We calculated the gap between filled and empty levels and outward shift of the neighbours of 11 point defects in crystals that contain sulfur with GFN1-xTB in tblite and list the results below.

```
crystal	crystal structure	defect	gap between filled and empty levels (eV)	mean outward shift of neighbours (Å)
MoS2	P6_3/mmc	S vacancy, +1.5% biaxial strain in the (0001) plane, cell of 23 atoms	0.63	-0.09
WS2	P6_3/mmc	S vacancy, −1.5% biaxial strain in the (0001) plane, cell of 23 atoms	0.45	-0.05
WMoSe3S	Cm	W-on-Mo antisite (next to 3 S and 3 Se), cell of 24 atoms	1.37	-0.03
W2Mo2SeS7	Pm	S-on-Mo antisite (next to 6 S), cell of 24 atoms	0.24	-0.02
Pt4SeS7	–	Se-on-S antisite (site 3 of 3), sheet, cell of 36 atoms	1.39	0.01
W3MoS8	P-6m2	W vacancy (site 2 of 2), cell of 47 atoms	0.00	0.02
W3MoSe6S2	Pm	W vacancy (site 1 of 3), cell of 23 atoms	0.00	0.02
WMoSeS3	P3m1	Mo-on-W antisite, cell of 24 atoms	1.39	0.03
WMoS4	–	S-on-W antisite, sheet, cell of 36 atoms	0.51	0.03
WMoSe2S2	P3m1	Se-on-W antisite, cell of 24 atoms	0.32	0.03
WSeS	P3m1	Se-on-S antisite (site 3 of 4), cell of 36 atoms	1.03	0.03
```

No consistent trend links the gap between filled and empty levels to the outward shift of the neighbours here.